Calculations with PET-OMAD-S in UPET 0.3.1 supply the longitudinal speed of sound, formation energy and shear modulus of 14 crystals of space group I4/mmm, and these values make up the table below.

| crystal | longitudinal speed of sound (km/s) | formation energy (eV/atom) | shear modulus (GPa) |
|---|---|---|---|
| CuAgSn | 3.34 | 0.0154 | 9.93 |
| AgAuSn | 3.18 | -0.1263 | 21.06 |
| Ti2Zn5Ir | 4.64 | -0.2830 | 43.20 |
| SnPb4Te5 | 2.93 | -0.3551 | 20.52 |
| TaSi2 | 5.87 | -0.4897 | 105.27 |
| Sc2Al5Rh | 6.86 | -0.5610 | 70.07 |
| VMo4Si10 | 8.18 | -0.5896 | 155.69 |
| Zr3TiH8 | 5.41 | -0.6440 | 18.32 |
| BaRu2As2 | 4.06 | -0.6569 | 38.88 |
| LaRu2As2 | 4.69 | -0.7571 | 58.98 |
| Ti2VC3 | 9.36 | -0.8073 | 160.88 |
| Y3InN4 | 6.68 | -1.3508 | 100.97 |
| Cs2Cd2Br5Cl | 3.17 | -1.3854 | 13.75 |
| K3BrCl2 | 3.51 | -1.9318 | 8.80 |

For these crystals, knowing the longitudinal speed of sound tells us little about the formation energy. A comparison of AgAuSn and Cs2Cd2Br5Cl is instructive. Their longitudinal speeds of sound nearly coincide, at 3.18 km/s and 3.17 km/s, while their formation energies are -0.1263 eV/atom and -1.3854 eV/atom.